Calculated shortest interatomic distance and volume per atom for 8 crystals of space group P6_3/mmc follow. Method: PBE, program: unnamed code.

| crystal | shortest distance (Å) | volume per atom (Å³) |
|---|---|---|
| La | 3.729 | 37.3 |
| Ti3Al | 2.824 | 16.7 |
| LiNbSe2 | 2.631 | 18.4 |
| Ru2AlC | 2.104 | 12.2 |
| Ti3SiC2 | 2.092 | 12.1 |
| V2AlC | 2.016 | 12.0 |
| AlCr2C | 1.958 | 11.1 |
| Na2CO3 | 1.296 | 12.8 |

- Shortest interatomic distance ranges from 1.296 Å for Na2CO3 to 3.729 Å for La.
- In most pairs of crystals, the one with the larger volume per atom also has the larger shortest interatomic distance.
- Na2CO3 and Ti3SiC2 break the pattern. Volume per atom: 12.8 Å³ for Na2CO3, 12.1 Å³ for Ti3SiC2. Shortest interatomic distance: 1.296 Å for Na2CO3, 2.092 Å for Ti3SiC2, so the shortest interatomic distance of Na2CO3 is smaller.